For 15 crystals that contain antimony, the effective electron mass, effective hole mass and minimum direct gap were calculated with mBJ, using VASP 6.6.1, and are collected in the table that follows. The crystal structures used here had previously been relaxed with PBEsol.

\begin{tabular}{lrrrr}
\hline
crystal & structure & electron mass (mₑ) & hole mass (mₑ) & minimum direct gap (eV) \\
\hline
Ag3SbO3 & R3c & 1.54 & 1.538 & 2.7 \\
TaSbO5 & Amm2 & 0.54 & 2.634 & 3.0 \\
TaSbO5 & P2/m & 0.49 & 2.381 & 2.6 \\
TaSbO5 & Cmcm & 0.48 & 2.961 & 3.6 \\
Hf2TlSbO6 & Amm2 & 0.43 & 0.809 & 3.6 \\
SnSb2O6 & P-31m & 0.41 & 0.647 & 2.2 \\
BaMg2Sb2 & P-3m1 & 0.37 & 0.296 & 2.0 \\
B3SbAsP & P3m1 & 0.33 & 0.289 & 2.0 \\
B2SbAs & R3m & 0.32 & 0.245 & 1.9 \\
AlSb & zinc blende & 0.32 & 0.233 & 2.2 \\
Al2GaSb3 & Imm2 & 0.20 & 0.193 & 1.6 \\
Al2GaSb2P & P3m1 & 0.18 & 0.213 & 0.8 \\
AlGa2InSb4 & Cm & 0.06 & 0.126 & 0.6 \\
In4SbAs2P & Pmm2 & 0.05 & 0.114 & 0.4 \\
In4SbAs2P & P-42m & 0.05 & 0.108 & 0.5 \\
\hline
\end{tabular}

On the whole, crystals with a larger effective hole mass also have a larger minimum direct gap. Consider, as a counterexample, TaSbO5 (P2/m) and Hf2TlSbO6. The effective hole mass is 2.381 mₑ for TaSbO5 (P2/m) and 0.809 mₑ for Hf2TlSbO6, whereas the minimum direct gap is 2.6 eV and 3.6 eV, so the minimum direct gap of TaSbO5 (P2/m) is smaller despite its larger effective hole mass. The mean minimum direct gap is 0.5 eV among the 3 crystals that contain indium and 2.4 eV among the rest.

These calculations say nothing about whether all of the crystals can be made. Some are purely hypothetical and exist only on paper.